The table below lists 9 germanium-doped crystals that contain carbon with their density of states near the Fermi level, substitution energy, change in volume per atom and distance to the site's neighbours, all calculated with r2SCAN in the unnamed plane-wave code.

```
crystal   crystal structure                                                               defect  DOS within 0.4 eV of the Fermi level (states/eV per atom)  substitution energy (eV)  change in volume (%)  mean distance to neighbours (Å)
Si5C                  I-4m2                                           Ge-doped, cell of 54 atoms                                                        0.1                     0.166                  0.21                            2.317
Nb2GaC             P6_3/mmc                                           Ge-doped, cell of 32 atoms                                                        0.4                     0.132                 −0.10                            2.973
Ta2GaC             P6_3/mmc                                           Ge-doped, cell of 32 atoms                                                        0.4                     5.009                  3.65                            2.390
YC2                  I4/mmm                                           Ge-doped, cell of 24 atoms                                                        0.3                     2.253                  3.39                            1.805
Ga2Mo2C            P6_3/mmc                                           Ge-doped, cell of 40 atoms                                                        0.4                     0.047                  0.16                            2.876
Ti5Al2C3               R-3m                                           Ge-doped, cell of 40 atoms                                                        0.3                    −0.512                 −0.51                            2.956
TaC               rock salt                                           Ge-doped, cell of 54 atoms                                                        0.3                     4.391                  2.11                            2.440
Zr2InC             P6_3/mmc                                           Ge-doped, cell of 32 atoms                                                        0.3                    −0.125                 −1.24                            3.229
WC                     Immm  Ge-doped, −1.5% biaxial strain in the (110) plane, cell of 32 atoms                                                        0.5                     3.778                  3.59                            2.448
```

Among these crystals, Ge-doped Ta2GaC has the highest substitution energy, at 5.009 eV, and Ge-doped Ti5Al2C3 the lowest substitution energy, at −0.512 eV. There is a general tendency for the change in volume per atom to be larger in crystals whose substitution energy is higher. An exception appears with Ge-doped Nb2GaC and Ge-doped Ga2Mo2C. The change in volume per atom of Ge-doped Nb2GaC is smaller (−0.10 %, against 0.16 % for Ge-doped Ga2Mo2C), even though Ge-doped Nb2GaC has the higher substitution energy (0.132 eV, against 0.047 eV). All defects considered here are neutral. Their energies are given for atoms exchanged with the pure elements.